The band gaps of 11 crystals that contain oxygen were calculated with GLLB-SC, using GPAW, and are collected in the table. Before these calculations, all structures were relaxed with HSE06. The mean atomic mass is not a result of the calculations but follows directly from the chemical formula.

| crystal | band gap (eV) | mean atomic mass (u) |
|---|---|---|
| InAgO2 (R-3m) | 1.4 | 63.67 |
| Ta2O5 (C2/c) | 5.6 | 63.13 |
| BaSnO3 (cubic perovskite) | 3.1 | 60.81 |
| Ta2ZnO6 (P4_2/mnm) | 5.4 | 58.14 |
| WO3 (ReO3 type) | 2.2 | 57.96 |
| In2O3 (R-3c) | 3.0 | 55.53 |
| SrCu2O2 (I4_1/amd) | 3.4 | 49.34 |
| AlWO4 (C2/m) | 2.0 | 45.80 |
| VInO4 (I4_1/a) | 3.3 | 38.29 |
| ZrTiO4 (I-4m2) | 4.5 | 33.85 |
| TiO2 (rutile) | 3.9 | 26.62 |

The band gap of Ta2O5, 5.6 eV, is the largest band gap in the set. At the other end lies InAgO2, with 1.4 eV. In this set, band gap and mean atomic mass do not appear to be related in any clear way. For the 3 crystals that contain indium, the band gap averages 2.6 eV. The other crystals average 3.8 eV.